AM05 calculations in SIESTA give the mean nearest-neighbour distance and density of the 18 crystals that contain aluminium listed here.

| crystal | mean nearest-neighbour distance (Å) | density (g/cm³) |
|---|---|---|
| Al2GaAsN4 (I-42m) | 1.953 | 4.40 |
| LaAlO3 (Imma) | 2.019 | 6.54 |
| InAlN2 (C2/m) | 2.138 | 6.61 |
| AlGa3SbP3 (R3m) | 2.404 | 4.13 |
| Al6CoNi3Rh2 (Pmm2) | 2.493 | 6.83 |
| Al3SbAs2 (Imm2) | 2.502 | 3.88 |
| NbAl2Ni4Mo (P4/mmm) | 2.541 | 7.78 |
| AlIn2SbP2 (Imm2) | 2.544 | 4.52 |
| Al2Ga3Sb3As2 (R3m) | 2.560 | 4.81 |
| Al2GaInSb4 (R3m) | 2.689 | 4.89 |
| LiAlCd2Te4 (I-42m) | 2.693 | 4.97 |
| AlGa2InSb4 (P-4m2) | 2.695 | 5.20 |
| AlAu2 (I4/mmm) | 2.728 | 14.34 |
| LiAl (Fd-3m) | 2.740 | 1.78 |
| AlIn3Sb4 (Pmm2) | 2.756 | 5.30 |
| SrAl4 (I4/mmm) | 2.774 | 3.00 |
| TiNb2Al (P4/mmm) | 2.795 | 6.50 |
| AlIn (P4/mmm) | 3.024 | 5.60 |

Sorting by density leaves the mean nearest-neighbour distance without any clear pattern.